Results for films with (10-10) faces: work function and surface energy

Listed below are 14 films with (10-10) faces with their work function and surface energy. All values were calculated with PBEsol in Quantum ESPRESSO 7.5.

| crystal | crystal structure | film | work function (eV) | surface energy (J/m²) |
|---|---|---|---|---|
| CsZrBr3(10-10) | P6_3/mmc | 13.8 Å | 2.674 | 0.1 |
| LaInPt(10-10) | P-62m | 19.8 Å | 2.952 | 1.2 |
| Zr3C2N(10-10) | P6_322 | 14.6 Å | 3.318 | 3.0 |
| YMgTl(10-10) | P-62m | 12.9 Å | 3.443 | 1.3 |
| Zr2HfCN2(10-10) | P-3m1 | 5.6 Å | 3.594 | 3.0 |
| LiCd(10-10) | R-3m | 6.1 Å | 3.606 | 0.7 |
| AlCd(10-10) | R-3m | 5.1 Å | 4.026 | 0.6 |
| HfTi2N3(10-10) | P-3m1 | 10.6 Å | 4.088 | 2.9 |
| Nb6C5N(10-10) | P-31m | 9.2 Å | 4.180 | 3.7 |
| Ga2InN3(10-10) | P-3m1 | 8.0 Å | 4.631 | 2.2 |
| NiCuSb2(10-10) | P-3m1 | 7.0 Å | 4.712 | 0.8 |
| Ni6Cu2AuSn3(10-10) | P-3m1 | 7.3 Å | 4.721 | 1.4 |
| PdTe(10-10) | NiAs type | 7.2 Å | 4.757 | 0.5 |
| CuRhO2(10-10) | R-3m | 4.4 Å | 5.625 | 1.1 |

The surface energy ranges from 0.1 J/m² for CsZrBr3(10-10) to 3.7 J/m² for Nb6C5N(10-10). When the crystals are compared by work function and by surface energy, no clear connection between the two is found. A clear difference in surface energy (3.0 J/m² against 0.7 J/m²) is found between Zr2HfCN2(10-10) and LiCd(10-10), even though their work functions (3.594 eV and 3.606 eV) are close.